**Calculated minimum direct gaps of crystals of four elements**

For 8 crystals of four elements, the table shows the minimum direct gaps. These were obtained from WC calculations in GPAW. The structures used here come from an earlier relaxation with PBEsol. The mean atomic mass depends only on the formula, not on the calculations.

| crystal | minimum direct gap (eV) | mean atomic mass (u) |
|---|---|---|
| LiPbBO4 (I-4) | 1.74 | 41.3 |
| CaZr2PbO6 (P4/mmm) | 3.32 | 52.6 |
| AlGa3As2P2 (P3m1) | 1.01 | 56.0 |
| SiGeSn2O8 (Cmmm) | 1.40 | 38.8 |
| ScCdSbS (R3m) | 0.36 | 77.8 |
| LiIn2AgTe4 (I-4) | 0.79 | 106.9 |
| Al2In2AsP3 (Pm) | 1.00 | 56.4 |
| Fe2SbAsS2 (P-1) | 0.71 | 62.1 |

- The minimum direct gap of CaZr2PbO6 is 3.32 eV, the largest in the table. The minimum direct gap of ScCdSbS is 0.36 eV, the smallest.
- Crystals with a larger minimum direct gap mostly have a lower mean atomic mass. There are exceptions.
- CaZr2PbO6 does not fit the pattern when set beside SiGeSn2O8. Its minimum direct gap is larger (3.32 eV against 1.40 eV). Its mean atomic mass is higher (52.6 u against 38.8 u).
- Among the crystals, 3 contain oxygen. Their mean minimum direct gap is 2.15 eV, against 0.77 eV for the rest.